# Mean nearest-neighbour distance, density of states near the Fermi level, formation energy and density for crystals of space group P3m1 that contain nitrogen

9 crystals of space group P3m1 that contain nitrogen, each with its mean nearest-neighbour distance, density of states near the Fermi level, formation energy and density. The numbers come from my PBEsol calculations in VASP.

| crystal | mean nearest-neighbour distance (Å) | DOS within 0.2 eV of the Fermi level (states/eV per atom) | formation energy (eV/atom) | density (g/cm³) |
|---|---|---|---|---|
| ZrTiWN3 | 2.150 | 0.45 | -1.31 | 9.79 |
| ZrTiTaN3 | 2.171 | 0.40 | -1.66 | 9.52 |
| TiNbMo2N4 | 2.140 | 0.44 | -1.05 | 8.13 |
| In2SbN | 2.341 | 0.40 | 0.28 | 6.45 |
| Ga4SbAsN2 | 2.184 | 0.22 | -0.12 | 6.20 |
| Ti2MnCN2 | 2.040 | 0.54 | -1.17 | 5.86 |
| Co2NCl | 1.908 | 0.98 | -0.02 | 5.66 |
| AlIn2As2N | 2.322 | 0.12 | -0.06 | 5.32 |
| Al2GaSb2N | 2.299 | 0.27 | 0.11 | 4.64 |

A higher formation energy tends to go with a lower density, though not in every case. Compare In2SbN and AlIn2As2N. The formation energy of In2SbN is higher (0.28 eV/atom against -0.06 eV/atom), but its density, 6.45 g/cm³, is higher than that of AlIn2As2N, 5.32 g/cm³. ZrTiWN3 has the highest density in the table, 9.79 g/cm³. Al2GaSb2N has the lowest, 4.64 g/cm³.